**Formation energies in crystals that contain platinum, computed values**

Here you find calculated formation energies for 8 crystals that contain platinum. The method is PBEsol, and the program is GPAW. No calculation is needed for the mean atomic mass. The formula gives it.

| crystal | structure | formation energy (eV/atom) | mean atomic mass (u) |
|---|---|---|---|
| Ni2Pt12Ru | I4/m | −0.01 | 170.63 |
| Nb7Pt6 | R-3m | −0.49 | 140.06 |
| PtSe | rock salt | −0.04 | 137.03 |
| PdPtGe2 | P2_1 | −0.37 | 111.69 |
| PdPtIrSi3 | P4mm | −0.31 | 96.33 |
| PtP2 | Pa-3 | −0.77 | 85.68 |
| Al6Co2CuPt3 | Pmm2 | −0.70 | 77.38 |
| Co2Ni4PtIrSi8 | Cm | −0.62 | 60.29 |

The formation energy spans from −0.77 eV/atom for PtP2 to −0.01 eV/atom for Ni2Pt12Ru. Compare the mean atomic mass and formation energy columns. Mostly, where the mean atomic mass is higher, the formation energy is higher too. Not all crystals follow it. Nb7Pt6 has a higher mean atomic mass than PdPtIrSi3, 140.06 u versus 96.33 u. Its formation energy, however, is lower: −0.49 eV/atom versus −0.31 eV/atom.